This table holds calculated work function and net spin moment per atom for 12 films with (110) faces. The method was LDA, and the program was SIESTA.

\begin{tabular}{lrrrr}
\hline
crystal & crystal structure & film & work function (eV) & net moment per atom (μB) \\
\hline
FeCu3(110) & – & 10 Å, Fe at the surface & 3.838 & 0.76 \\
Mn2Fe3Ni5(110) & – & 9 Å, Mn at the surface & 4.279 & 1.73 \\
MnNi2Sb(110) & Heusler & 8.3 Å & 4.469 & 0.98 \\
MnGa(110) & P4/mmm & 9.4 Å & 4.519 & 1.19 \\
FeNi(110) & P4/mmm & 8.7 Å & 4.588 & 1.62 \\
Ga6Co4Cu5(110) & – & 10 Å, Co at the surface & 4.670 & 0.37 \\
Al5Fe2Ni7(110) & – & 14 Å, Fe at the surface & 4.719 & 0.51 \\
FeRu(110) & – & 8 Å, Ru at the surface & 4.828 & 1.32 \\
MnCoNi2(110) & Pmmm & 7.9 Å & 5.186 & 0.98 \\
Fe2PdPt(110) & Pmmm & 6.5 Å & 5.245 & 1.67 \\
CoNiPd2(110) & Pmmm & 8.5 Å & 5.348 & 0.80 \\
Mg3Ni2O5(110) & – & 7 Å, Ni at the surface & 5.766 & 0.38 \\
\hline
\end{tabular}

In this set, the net spin moment per atom does not follow the work function. The net spin moment per atom is largest for Mn2Fe3Ni5(110) and smallest for Ga6Co4Cu5(110). The two values are 1.73 μB and 0.37 μB.